## Calculated effective hole mass and band gap for crystals that contain selenium

This memo covers 6 crystals that contain selenium. For each one the table gives effective hole mass and band gap, as calculated with r2SCAN in GPAW. All structures used here come from an earlier relaxation with PBE+D3(BJ).

\begin{tabular}{lrrr}
\hline
crystal & structure & hole mass (mₑ) & band gap (eV) \\
\hline
BiSbTeSe2 & R3m & 0.127 & 0.6 \\
W2Mo2SeS7 & P3m1 & 0.820 & 0.7 \\
MoSeS & R3m & 0.734 & 0.8 \\
ZrHf3Se4S4 & P3m1 & 0.319 & 0.8 \\
WSeS & P-6m2 & 0.667 & 0.9 \\
Al4SeS3 & P3m1 & 0.584 & 1.6 \\
\hline
\end{tabular}

We could not find any clear link between effective hole mass and band gap in these results. Al4SeS3 comes out on top for band gap with 1.6 eV, while BiSbTeSe2 sits at the bottom with 0.6 eV.